The following table summarises calculated Young's modulus and elastic constant C44 for 13 crystals of three elements, obtained with r2SCAN in VASP. The column for the mean atomic mass requires no calculation, as its values are determined by the chemical formula alone.

| crystal | structure | Young's modulus (GPa) | C44 (GPa) | mean atomic mass (u) |
|---|---|---|---|---|
| HfTaGe | I4/mmm | 199.9 | 84 | 144.0 |
| AuPd2Sn | P4/mmm | 94.8 | 46 | 132.1 |
| LaPd2Sn | P4/mmm | 48.2 | 8 | 117.6 |
| Cd2TeS | I-42d | 42.3 | 23 | 96.1 |
| Ga2InAs3 | I-4m2 | 95.8 | 46 | 79.8 |
| Rh3Si2Se2 | R-3m | 168.6 | 62 | 74.7 |
| CsGeCl3 | cubic perovskite | 43.4 | 13 | 62.4 |
| Al4SbAs3 | P-43m | 103.5 | 53 | 56.8 |
| TaAl10W | P312 | 239.4 | 105 | 52.9 |
| MnCo2Si | Heusler | 327.5 | 166 | 50.2 |
| ScInN2 | R-3m | 291.1 | 92 | 46.9 |
| Mg4SiGe | P4/mmm | 117.4 | 49 | 33.0 |
| Mg2GeO4 | I-42d | 106.8 | 66 | 26.5 |

At 327.5 GPa, the Young's modulus of MnCo2Si is highest among these crystals, and at 42.3 GPa, that of Cd2TeS is lowest. Sorting the crystals by Young's modulus reveals a general tendency for the elastic constant C44 to be higher where the Young's modulus is higher. A counterexample is provided by LaPd2Sn, whose Young's modulus of 48.2 GPa is higher than the 42.3 GPa of Cd2TeS, while its elastic constant C44 of 8 GPa is lower than that of Cd2TeS, which is 23 GPa.